## Calculated mean nearest-neighbour distance and density for crystals that contain tantalum

This entry collects mean nearest-neighbour distance and density of 8 crystals that contain tantalum. We calculated everything with MACE-MPA-0, using MACE. The mean atomic mass is not a calculated result. It follows directly from the formula.

| crystal | mean nearest-neighbour distance (Å) | density (g/cm³) | mean atomic mass (u) |
|---|---|---|---|
| TaGaO4 (I-4m2) | 1.99 | 6.944 | 52.4 |
| Ta5NbC2N (P1) | 2.17 | 13.781 | 115.1 |
| NaTaN2 (R-3m) | 2.23 | 7.782 | 58.0 |
| HfTaSi4 (C2/m) | 2.52 | 8.504 | 78.6 |
| Ta3Si (P4_2/n) | 2.59 | 14.044 | 142.7 |
| Zr2TiTaSi4 (Pmm2) | 2.63 | 6.513 | 65.5 |
| TaMo3 (P2/m) | 2.75 | 11.933 | 117.2 |
| ZrTa2 (cubic Laves) | 2.94 | 12.364 | 151.0 |

The mean nearest-neighbour distance of ZrTa2 is largest in the table at 2.94 Å, while that of TaGaO4 is smallest at 1.99 Å. There is a general tendency for a higher mean atomic mass to come with a larger mean nearest-neighbour distance. Ta5NbC2N and Zr2TiTaSi4 don't fit this. The mean atomic mass of Ta5NbC2N is higher (115.1 u vs. 65.5 u), but its mean nearest-neighbour distance of 2.17 Å is smaller than the 2.63 Å of Zr2TiTaSi4. Ta5NbC2N and TaMo3 sit side by side in mean atomic mass, at 115.1 u and 117.2 u, but come apart in mean nearest-neighbour distance, at 2.17 Å and 2.75 Å.